Table of mean nearest-neighbour distance and density for crystals of three elements

For 12 crystals of three elements, the mean nearest-neighbour distance and density were calculated with SevenNet-0. The program used was SevenNet. The table below shows the results. Only the mean atomic mass does not come from the calculations. It is computed from the formula.

| crystal | mean nearest-neighbour distance (Å) | density (g/cm³) | mean atomic mass (u) |
|---|---|---|---|
| TiNb3Ru4 (P4/mmm) | 2.7048 | 9.6 | 91.4 |
| Na2Sn2O3 (R-3m) | 2.2807 | 4.2 | 47.3 |
| Al2B3Sb5 (Imm2) | 2.3680 | 5.2 | 69.5 |
| Ti2TaC3 (P-3m1) | 2.1867 | 8.2 | 52.1 |
| GaAgSe2 (P-4m2) | 2.5217 | 5.4 | 83.9 |
| Al4SbP3 (R3m) | 2.3988 | 3.0 | 40.3 |
| La2Ti2O7 (Cmc2_1) | 1.9802 | 5.6 | 44.1 |
| Zr2HfS6 (P-3m1) | 2.6961 | 5.0 | 61.5 |
| Li3Ag3Sn2 (Pmm2) | 2.8591 | 6.5 | 72.7 |
| Co2NiRh3 (R32) | 2.5717 | 10.6 | 80.9 |
| NaTiO2 (R3m) | 2.1488 | 3.9 | 25.7 |
| TiSiO4 (P4_122) | 1.6887 | 1.9 | 23.3 |

Among these crystals, the density ranges from 1.9 g/cm³ for TiSiO4 to 10.6 g/cm³ for Co2NiRh3. When the crystals are compared by mean atomic mass, those with a higher mean atomic mass mostly also have a higher density. Compare GaAgSe2 and Ti2TaC3. GaAgSe2 has the higher mean atomic mass, 83.9 u against 52.1 u. Its density, however, is lower: 5.4 g/cm³ against 8.2 g/cm³. GaAgSe2 is less dense than Ti2TaC3 even though its atoms are heavier. The reason is that its atoms take up more room: the volume per atom is 25.8 Å³ for GaAgSe2 and 10.6 Å³ for Ti2TaC3. Density is the mean atomic mass divided by the volume per atom, so the larger volume outweighs the heavier atoms. Zr2HfS6 and La2Ti2O7 break the tendency too. The mean atomic mass of Zr2HfS6 is higher, at 61.5 u compared with 44.1 u for La2Ti2O7, but its density is lower, at 5.0 g/cm³ compared with 5.6 g/cm³. Why is Zr2HfS6 less dense than La2Ti2O7? Its atoms take up more room, with a volume per atom of 20.4 Å³ compared with 13.1 Å³. Since density is the mean atomic mass divided by the volume per atom, this outweighs the heavier atoms of Zr2HfS6.